# Table of densities for crystals of space group P4/nmm

This table covers 16 crystals of space group P4/nmm. Its columns hold the densities, which we obtain from r2SCAN calculations in the unnamed plane-wave code. The mean atomic mass does not come from the calculations. It follows from the formula.

\begin{tabular}{lrr}
\hline
crystal & mean atomic mass (u) & density (g/cm³) \\
\hline
MgAu & 110.6 & 9.99 \\
YClO & 46.8 & 4.59 \\
TiCu & 55.7 & 6.56 \\
ScTiN2 & 30.2 & 4.84 \\
KAlGe & 46.2 & 3.02 \\
SrSnP & 79.1 & 4.58 \\
LaRuC & 84.0 & 7.08 \\
ReMoO6 & 47.3 & 5.81 \\
LaNiBN & 55.6 & 7.11 \\
TiAu & 122.4 & 12.08 \\
TiAg & 77.9 & 7.55 \\
PbClF & 87.2 & 7.09 \\
LaAgSb2 & 122.6 & 7.58 \\
TiMnCo4Sn2 & 72.0 & 8.82 \\
LiAlGe & 35.5 & 3.23 \\
NiAg2Sn & 98.3 & 9.83 \\
\hline
\end{tabular}

We find the highest density for TiAu, at 12.08 g/cm³, and the lowest density for KAlGe, at 3.02 g/cm³. The density and the mean atomic mass mostly go up together in this table. LaNiBN and SrSnP break the tendency. The density is higher for LaNiBN (7.11 g/cm³, against 4.58 g/cm³), while the mean atomic mass is lower for LaNiBN (55.6 u, against 79.1 u). Although the atoms of SrSnP are heavier than those of LaNiBN, they occupy more space: 28.7 Å³ per atom compared with 13.0 Å³. Density is mean atomic mass over volume per atom, so this difference in volume makes SrSnP the less dense crystal. Going down the group in TiCu 6.56 g/cm³, TiAg 7.55 g/cm³, TiAu 12.08 g/cm³, the density increases every time. With a density of 7.55 g/cm³ for TiAg and 7.58 g/cm³ for LaAgSb2, the two are close. Their mean atomic mass is not: 77.9 u and 122.6 u.